Calculated formation energy, density and mean nearest-neighbour distance across crystals that contain oxygen

Using MACE-MPA-0 in MACE 0.3.16, we calculated the formation energy, density and mean nearest-neighbour distance of 13 crystals that contain oxygen, and the results are listed below. The mean atomic mass is not a calculated result. It follows directly from the formula.

```
crystal	structure	formation energy (eV/atom)	mean atomic mass (u)	density (g/cm³)	mean nearest-neighbour distance (Å)
LaYSc2O6	R3	-3.532	41.4	4.631	2.163
ZrSi3O8	Fmm2	-3.005	25.3	1.996	1.652
BaMgZrTiO6	F-43m	-2.943	39.7	4.912	2.160
LiTaO3	C2/c	-2.826	47.2	6.273	1.978
Ba2ScBiO6	P4/mmm	-2.507	62.5	6.687	2.281
Ti2GeSnO8	Pmmm	-2.456	34.6	5.239	1.965
MgGeO3	R-3	-2.286	29.0	4.774	1.920
BaSrSb2O6	Cm	-2.169	56.4	6.080	2.174
MgZnO2	P4mm	-2.135	30.4	5.080	2.133
Li2PdO2	C2/c	-1.190	30.5	4.603	2.003
Cs2K3LiTeO2	P-4m2	-1.171	61.1	3.006	2.611
NbAg2AuO4	P-6m2	-0.910	71.2	8.003	2.104
Ir2Pb2O5	P4/mmm	-0.726	97.6	11.585	2.163
```

There is a general tendency for the density to be higher in crystals whose mean atomic mass is higher. Exceptions exist. Take Cs2K3LiTeO2: its mean atomic mass, 61.1 u, is higher than that of Ti2GeSnO8, 34.6 u. Yet its density, 3.006 g/cm³, is lower than that of Ti2GeSnO8, 5.239 g/cm³.

Why is Cs2K3LiTeO2 less dense than Ti2GeSnO8 when its atoms are heavier? Its volume per atom is 33.7 Å³, while that of Ti2GeSnO8 is 11.0 Å³. With density equal to mean atomic mass over volume per atom, the larger volume outweighs the extra mass. The table spans density values from 1.996 g/cm³ for ZrSi3O8 up to 11.585 g/cm³ for Ir2Pb2O5.